Point defects in crystals that contain tin: change in volume per atom and distance to the site's neighbours

In UPET, with PET-OMat-S, the change in volume per atom and distance to the site's neighbours were calculated for 10 point defects in crystals that contain tin, and the table reports the results.

\begin{tabular}{lrrrr}
\hline
crystal & crystal structure & defect & change in volume (\%) & mean distance to neighbours (Å) \\
\hline
Nb2SnC & P6\_3/mmc & 25\% Sb & 0.2 & 3.096 \\
AuSnSb & P2\_13 & Se-doped, cell of 24 atoms & -0.9 & 2.768 \\
Si3Sn & P-4m2 & 25\% Bi & 1.6 & 2.697 \\
SnS2 & Fd-3m & Li-doped, cell of 24 atoms & 1.6 & 2.641 \\
Cd2Sn2AsP3 & C2 & In-doped, cell of 32 atoms & 0.5 & 2.633 \\
Si3Ge2Sn & P3m1 & Sb-doped, cell of 24 atoms & 0.3 & 2.625 \\
Si3Ge3Sn2 & Cm & 16.7\% As & 2.1 & 2.624 \\
SiSn & R-3m & 25\% Al & -5.7 & 2.616 \\
SnO2 & rutile & 25\% Na & 6.1 & 2.266 \\
Si2Ge2SnC & P3m1 & Ga-doped, cell of 24 atoms & -1.9 & 2.221 \\
\hline
\end{tabular}

The largest distance to the site's neighbours in the table belongs to Nb2SnC with 25% Sb (3.096 Å), the smallest to Ga-doped Si2Ge2SnC (2.221 Å). No clear link between the change in volume per atom and the distance to the site's neighbours appears among these crystals.